The table below summarises the maximum shift of a host atom, density of states near the Fermi level and defect formation energy of 8 carbon vacancies. All values were obtained from r2SCAN calculations performed in the unnamed code.

| crystal | crystal structure | defect | max. shift of a host atom (Å) | DOS within 0.4 eV of the Fermi level (states/eV per atom) | defect formation energy (eV) |
|---|---|---|---|---|---|
| Si5C3 | P3m1 | C vacancy (site 2 of 3), cell of 31 atoms | 1.2 | 0.093 | −0.91 |
| Ta2CN | P3m1 | C vacancy, cell of 35 atoms | 0.5 | 0.448 | 0.35 |
| Si3Ge7C4 | R3m | C vacancy (site 3 of 4), cell of 41 atoms | 1.2 | 0.221 | 0.38 |
| TiMo2SiC4 | P3m1 | C vacancy (site 6 of 8), cell of 47 atoms | 0.5 | 0.451 | 0.65 |
| WMoC | I-4m2 | C vacancy (next to 4 Mo and 2 W), cell of 29 atoms | 0.2 | 0.431 | 0.79 |
| Nb6BC3 | Amm2 | C vacancy (next to 1 B), cell of 29 atoms | 0.1 | 0.380 | 1.16 |
| Hf4CN2 | I4/mmm | C vacancy, cell of 34 atoms | 0.1 | 0.443 | 2.57 |
| Hf8C5 | R-3m | C vacancy (site 3 of 3), cell of 25 atoms | 0.1 | 0.439 | 2.58 |

In broad terms, the defect formation energy tends to be lower where the maximum shift of a host atom is larger. The C vacancy in Si3Ge7C4 and the C vacancy in Ta2CN run counter to this tendency. The maximum shift of a host atom of the C vacancy in Si3Ge7C4 (1.2 Å) exceeds that of the C vacancy in Ta2CN (0.5 Å), whereas the defect formation energy of the C vacancy in Si3Ge7C4 (0.38 eV) is higher than that of the C vacancy in Ta2CN (0.35 eV). Averaged over the 3 crystals that contain silicon, the defect formation energy is 0.04 eV. For the other crystals the mean is 1.49 eV.

Only neutral defects are considered, and their energies correspond to atoms being exchanged with the pure elements.